The calculations cover 6 crystals of space group P-62m. They were run with r2SCAN in the unnamed code. The table collects the resulting basal-plane Drude plasma energy and lattice parameter a.

```
crystal	basal-plane Drude plasma energy (eV)	a (Å)
TaAs	2.52	6.46
TaC	2.83	5.29
Pd5Mo	3.03	4.80
AlAu5	7.07	5.03
AlAg5	7.08	4.98
AlCu5	7.58	4.43
```

The basal-plane Drude plasma energy is highest for AlCu5 (7.58 eV). It is lowest for TaAs (2.52 eV). The basal-plane Drude plasma energy and the lattice parameter a tend to move in opposite directions. A higher basal-plane Drude plasma energy mostly comes with a smaller lattice parameter a. Compare AlAu5 with Pd5Mo. The basal-plane Drude plasma energy of AlAu5 is higher, 7.07 eV against 3.03 eV. But the lattice parameter a of AlAu5 is larger, 5.03 Å against 4.80 Å.